**Change in volume per atom and distance to the site's neighbours of chlorine-doped crystals that contain tellurium**

The table lists the change in volume per atom and distance to the site's neighbours of 12 chlorine-doped crystals that contain tellurium. All values were calculated with MACE-MPA-0 in MACE.

| crystal | crystal structure | defect | change in volume (%) | mean distance to neighbours (Å) |
|---|---|---|---|---|
| Cd3Hg2Te5 | R3m | Cl-doped, cell of 30 atoms | 0.89 | 3.12 |
| AlAgTe2 | I-42d | Cl-doped, cell of 32 atoms | 0.80 | 3.16 |
| Pd3PtTe4Se4 | P3m1 | Cl-doped, cell of 36 atoms | 0.31 | 2.68 |
| Mg2TeS | Cm | Cl-doped, +2.4% biaxial strain in the (11-20) plane, cell of 32 atoms | −1.70 | 2.86 |
| Be3Cd2TeS4 | R3m | Cl-doped, cell of 30 atoms | 1.74 | 2.60 |
| Zr5Te4 | I4/m | Cl-doped, cell of 27 atoms | −1.53 | 2.84 |
| Cd3TeSeS | P3m1 | Cl-doped, cell of 36 atoms | 1.53 | 2.95 |
| MgHgTe2 | I-42d | Cl-doped, cell of 40 atoms | 0.55 | 3.16 |
| Hf5Te4 | I4/m | Cl-doped, cell of 27 atoms | −1.28 | 2.95 |
| PdTe | NiAs type | Cl-doped, cell of 48 atoms | −0.38 | 2.88 |
| Ca4Te3Se | Pm-3m | Cl-doped, cell of 32 atoms | 0.11 | 3.31 |
| Ga4SnSb2Te | I-42m | Cl-doped, cell of 32 atoms | −0.51 | 2.81 |

Of all entries, Cl-doped Ca4Te3Se has the largest distance to the site's neighbours (3.31 Å) and Cl-doped Be3Cd2TeS4 the smallest distance to the site's neighbours (2.60 Å). Sorting by change in volume per atom leaves the distance to the site's neighbours scattered without a visible pattern. The mean distance to the site's neighbours is 2.80 Å among the 3 crystals that contain sulfur and 2.99 Å among the others.